The table lists 13 point defects in crystals that contain silicon. For each, it gives the maximum gap near the Fermi level, substitution energy, change in volume per atom and distance to the site's neighbours. All values were calculated with r2SCAN in VASP 6.6.1.

| crystal | crystal structure | defect | max. gap near the Fermi level (eV) | substitution energy (eV) | change in volume (%) | mean distance to neighbours (Å) |
|---|---|---|---|---|---|---|
| SiGe2 | P3m1 | Sb-doped, cell of 24 atoms | 0.6 | 1.12 | 2.98 | 2.609 |
| Si3N4 | I-43d | B-doped, cell of 28 atoms | 4.2 | 2.86 | −2.44 | 1.611 |
| SiGe4SnN8 | I-4 | In-doped, cell of 28 atoms | 1.2 | 1.83 | 3.16 | 2.105 |
| SiC | wurtzite | As-doped, cell of 48 atoms | 2.3 | 4.91 | 2.99 | 2.217 |
| ZnCu2SiSe4 | I-4 | Au-doped, cell of 32 atoms | 1.0 | 1.93 | 0.77 | 2.553 |
| Si7Sn | P-43m | P-doped, cell of 32 atoms | 0.3 | 0.46 | −0.71 | 2.357 |
| Ti2Si3C5 | P3m1 | Sc-doped, cell of 30 atoms | 1.0 | 1.59 | 1.39 | 2.159 |
| Si3Sn | P-4m2 | Ga-doped, cell of 32 atoms | 0.3 | −0.10 | −1.49 | 2.406 |
| Si3Sn3N8 | C2 | Al-doped, cell of 28 atoms | 1.7 | 0.28 | 1.13 | 1.928 |
| Si2SnN4 | Cc | O-doped, cell of 28 atoms | 1.1 | −1.12 | 0.49 | 1.711 |
| SiGe5N8 | R-3m | B-doped, cell of 28 atoms | 2.7 | 2.19 | −3.29 | 1.733 |
| ScTaSi2O8 | I-4m2 | Ge-doped, cell of 36 atoms | 4.1 | 4.01 | 1.43 | 1.725 |
| Sc2Si2O7 | C2/m | Pb-doped, cell of 33 atoms | 3.3 | 7.68 | 2.46 | 2.376 |

The maximum gap near the Fermi level and the substitution energy tend to rise together. A larger maximum gap near the Fermi level usually comes with a higher substitution energy. Some crystals may not follow. Al-doped Si3Sn3N8 and Au-doped ZnCu2SiSe4 break this trend. Al-doped Si3Sn3N8 has the larger maximum gap near the Fermi level of the two, 1.7 eV against 1.0 eV. Yet its substitution energy is lower: 0.28 eV against 1.93 eV. Split the table into two groups. The 5 crystals that contain tin have a mean maximum gap near the Fermi level of 0.9 eV. The rest average 2.4 eV.

The defect energies are for neutral defects. The reference for exchanged atoms is the pure elements.